**A table of mean nearest-neighbour distance, ionisation energy, energy above the bulk and electron affinity for sheets that contain lead**

Calculated mean nearest-neighbour distance, ionisation energy, energy above the bulk and electron affinity are given for 11 sheets that contain lead, using rev-vdW-DF2 as implemented in Quantum ESPRESSO.

| crystal | form | mean nearest-neighbour distance (Å) | ionisation energy (eV) | energy above the bulk (J/m²) | electron affinity (eV) |
|---|---|---|---|---|---|
| BaSn2PbF8 | 2 layers | 2.28 | 6.073 | 0.35 | 2.2 |
| AgPb4ClO4 | 2 layers | 2.30 | 5.809 | 0.49 | 3.2 |
| GePbS3 | single layer | 2.33 | 6.080 | 0.40 | 3.9 |
| PbPTe3 | single layer | 2.61 | 5.313 | 0.25 | 4.3 |
| GePbPBr | single layer | 2.64 | 5.401 | 0.33 | 4.6 |
| PbBrF | 2 layers | 2.76 | 7.244 | 0.37 | 4.5 |
| HgPbTe2 | single layer | 2.91 | 5.392 | 0.28 | 4.9 |
| SnPbI6 | single layer | 2.95 | 6.293 | 0.23 | 5.6 |
| SnPbBr4 | single layer | 3.02 | 6.675 | 0.18 | 4.4 |
| PbBr2 | 3 layers | 3.06 | 7.000 | 0.16 | 4.5 |
| PbBi2Te4 | 2 layers | 3.15 | 5.200 | 0.33 | 4.6 |

A larger mean nearest-neighbour distance mostly goes with a larger electron affinity, though not in every case. This does not hold for SnPbBr4 and GePbPBr: SnPbBr4 has the larger mean nearest-neighbour distance (3.02 Å against 2.64 Å), but its electron affinity is smaller (4.4 eV against 4.6 eV).

The trend is also broken by PbBr2, whose mean nearest-neighbour distance (3.06 Å) is larger than that of HgPbTe2 (2.91 Å) but whose electron affinity (4.5 eV) is smaller than the 4.9 eV found for HgPbTe2. Mean nearest-neighbour distances range from 2.28 Å for BaSn2PbF8 to 3.15 Å for PbBi2Te4.